Density, density of states near the Fermi level, volume per atom and Fermi velocity for a set of crystals that contain palladium

The table lists 6 crystals that contain palladium with their density, density of states near the Fermi level, volume per atom and Fermi velocity. We calculate all values with vdW-DF3-opt2 in Quantum ESPRESSO.

```
crystal                density (g/cm³)  DOS within 0.2 eV of the Fermi level (states/eV per atom)  volume per atom (Å³)  mean Fermi velocity (×10⁵ m/s)
AgPd3 (I4/mmm)                    11.5                                                       1.41                 15.39                             2.3
CuPd (CsCl type)                  10.6                                                       0.97                 13.27                             3.1
PdPtSi (half-Heusler)             11.8                                                       0.47                 15.45                             6.3
LiPd (CsCl type)                   7.3                                                       0.34                 12.98                             7.5
AlPd (CsCl type)                   7.7                                                       0.32                 14.31                            10.0
InCuPd2 (P4/mmm)                  10.6                                                       0.22                 15.26                             6.3
```

Crystals with a higher Fermi velocity mostly have a lower density of states near the Fermi level. InCuPd2 has a Fermi velocity of 6.3 ×10⁵ m/s and a density of states near the Fermi level of 0.22 states/eV per atom. LiPd has a higher Fermi velocity, 7.5 ×10⁵ m/s. Its density of states near the Fermi level, 0.34 states/eV per atom, is nonetheless higher. This pair goes against the trend. The Fermi velocity ranges from 2.3 ×10⁵ m/s for AgPd3 to 10.0 ×10⁵ m/s for AlPd.